Listed below are 10 crystals of space group R3m together with their effective hole mass and minimum direct gap, as calculated with PBEsol in Quantum ESPRESSO. Unlike the other columns, the mean atomic mass is not calculated but read off from the formula.

```
crystal      hole mass (mₑ)  mean atomic mass (u)  minimum direct gap (eV)
Ca3LaTa3O12            1.34                  52.3                      3.1
LiInH2F2               0.80                  27.0                      2.7
CaMgSO                 0.58                  28.1                      2.1
ZrSiGe4N8              0.79                  37.3                      1.8
BeCdSeS                0.38                  58.1                      1.8
MgCdS2                 0.44                  50.2                      1.8
HfSi3C4                0.67                  38.8                      1.4
Ti2AlNi2Sb             0.84                  60.3                      0.5
ZnGaTlO4               0.61                  57.6                      0.4
AlGaSbP                0.15                  62.4                      0.4
```

It is instructive to look at BeCdSeS and ZnGaTlO4. Their mean atomic mass hardly differs (58.1 u, 57.6 u), but the minimum direct gap of BeCdSeS is 1.8 eV and that of ZnGaTlO4 is 0.4 eV. Crystals with a higher mean atomic mass mostly show a smaller minimum direct gap, even if a few do not follow this pattern. The tendency breaks down for Ca3LaTa3O12 and ZrSiGe4N8: Ca3LaTa3O12 has the higher mean atomic mass of the two (52.3 u against 37.3 u), yet its minimum direct gap (3.1 eV) is larger than that of ZrSiGe4N8 (1.8 eV).